In this section we compare 9 point defects in crystals that contain oxygen. With WC in SIESTA, we calculate their maximum gap near the Fermi level and change in volume per atom, which the table lists.

```
crystal   crystal structure                                                               defect  max. gap near the Fermi level (eV)  change in volume (%)
BaPbO3               I4/mcm                                                              8.33% F                               0.306                   2.4
YAuO2              P6_3/mmc                                           Al-doped, cell of 32 atoms                               1.815                  −4.2
K2CaC2O6               R-3m                                           Sr-doped, cell of 44 atoms                               4.090                  −1.6
Hf4S7O                   P1                                                             7.14% Cl                               1.014                  −0.1
MgZnO2               Pmc2_1                                                               25% Ga                               1.689                   2.2
CaHgSO               P6_3mc  Y-doped, +1.6% biaxial strain in the (0001) plane, cell of 32 atoms                               0.779                   0.4
Ta3VO10                  Pm                                                                10% N                               0.316                   1.0
ZnO             zinc blende                                                              6.25% H                               1.425                   0.0
ZnSnO3                  R-3                                                               25% Ta                               1.379                   0.4
```

Most crystals follow one pattern here: the larger the change in volume per atom, the smaller the maximum gap near the Fermi level. The trend breaks for MgZnO2 with 25% Ga and Hf4S7O with 7.14% Cl. Although the change in volume per atom of MgZnO2 with 25% Ga is larger (2.2 %, compared with −0.1 % for Hf4S7O with 7.14% Cl), the maximum gap near the Fermi level of MgZnO2 with 25% Ga is larger (1.689 eV, compared with 1.014 eV).